# Calculated band gaps of crystals that contain zinc

For 7 crystals that contain zinc, I computed the band gaps with GPAW at the TASK level, and the results are collected in the following table. All structures had first been relaxed using PBE. Unlike the other columns, the mean atomic mass was not calculated but derived from the formula of each crystal.

```
crystal           band gap (eV)  mean atomic mass (u)
MgZn5O6 (R3)              2.503                  37.3
Zn2CdTe3 (P3m1)           2.002                 104.3
Zn3TeO2 (Cmc2_1)          1.713                  59.3
ZnTe (wurtzite)           2.482                  96.5
Mg2ZnO3 (P-3m1)           4.794                  27.0
Mg2ZnS3 (P-3m1)           3.199                  35.0
Zn3P2 (P4_2/nmc)          1.145                  51.6
```

At 4.794 eV, the band gap of Mg2ZnO3 is the largest in the set. The smallest band gap belongs to Zn3P2, with 1.145 eV. The table shows a general trend of smaller band gaps in crystals with higher mean atomic masses. Zn2CdTe3 does not fit this tendency: its mean atomic mass is higher than that of Zn3P2 (104.3 u against 51.6 u), yet its band gap is larger (2.002 eV against 1.145 eV).